Below are the basal-plane product of resistivity and mean free path and formation energy of 6 crystals of space group P-6m2. All values come from PBEsol calculations run in VASP 6.6.1.

| crystal | basal-plane product of resistivity and mean free path (×10⁻¹⁶ Ω m²) | formation energy (eV/atom) |
|---|---|---|
| SrGeSn | 14.079 | -0.4560 |
| TiTa2N3 | 12.026 | -1.4530 |
| In2Ni3Pd | 10.346 | -0.0938 |
| CoCu2Ag | 7.942 | 0.2159 |
| CuRu3 | 5.438 | 0.1180 |
| CoNi2Ru | 5.420 | 0.1342 |

For the formation energy, the range runs from -1.4530 eV/atom for TiTa2N3 up to 0.2159 eV/atom for CoCu2Ag. Broadly speaking, the crystals whose formation energy is higher are the ones whose basal-plane product of resistivity and mean free path is smaller. The trend does not hold for SrGeSn and TiTa2N3. The formation energy is -0.4560 eV/atom for SrGeSn and -1.4530 eV/atom for TiTa2N3, while the basal-plane product of resistivity and mean free path is 14.079 ×10⁻¹⁶ Ω m² for SrGeSn, which is larger than the 12.026 ×10⁻¹⁶ Ω m² of TiTa2N3.